Single layers and their computed band gap, in-plane Young's modulus and ionisation energy

Calculations with PBEsol in Quantum ESPRESSO supply the band gap, in-plane Young's modulus and ionisation energy of 8 single layers, and the table collects the results.

```
crystal  band gap (eV)  in-plane Young's modulus (N/m)  ionisation energy (eV)
Tl2S               1.3                            13.5                   4.756
LiIO4              2.6                            15.2                   8.492
SnCl2              2.2                            15.7                   6.611
P                  0.7                            54.3                   4.934
PtS2               1.8                            82.8                   6.349
BAs                0.7                           118.5                   4.968
B3P2N              0.8                           163.6                   4.442
AlB3N4             4.2                           183.1                   5.665
```

A general trend links the two properties, in that a higher ionisation energy usually comes with a larger band gap. Compare SnCl2 with AlB3N4: SnCl2 has the higher ionisation energy, 6.611 eV against 5.665 eV, while its band gap of 2.2 eV is smaller than the 4.2 eV of AlB3N4. If we separate out the 3 crystals that contain boron, their mean ionisation energy is 5.025 eV, while the others average 6.228 eV.